For this part of the work we calculated the volume per atom and density of 9 crystals of space group P3m1 that contain boron, using PBEsol as implemented in GPAW, and the results are collected in the table below. Unlike the other columns, the mean atomic mass was not calculated but taken from the formula of each crystal.

```
crystal	volume per atom (Å³)	density (g/cm³)	mean atomic mass (u)
BSbP2	17.24	4.68	48.6
B2SbN	11.70	5.58	39.3
InBSbP	21.35	5.41	69.6
GaBPN	11.93	4.37	31.4
AlB3As2N2	11.08	4.44	29.7
B2AsN	9.66	4.75	27.6
TaGe2B	16.68	8.39	84.3
B2PN	8.69	3.18	16.7
NbBC2	10.01	5.30	31.9
```

On the whole, crystals with a larger volume per atom also tend to have a higher mean atomic mass, although the trend is not without exceptions. Against this trend, BSbP2 combines a larger volume per atom than TaGe2B (17.24 Å³ versus 16.68 Å³) with a mean atomic mass that is lower (48.6 u versus 84.3 u). Along B2PN 8.69 Å³, B2AsN 9.66 Å³, B2SbN 11.70 Å³, where only one element is replaced by the next one down its group, each step brings a rise in the volume per atom. The volume per atom ranges from 8.69 Å³ for B2PN up to 21.35 Å³ for InBSbP.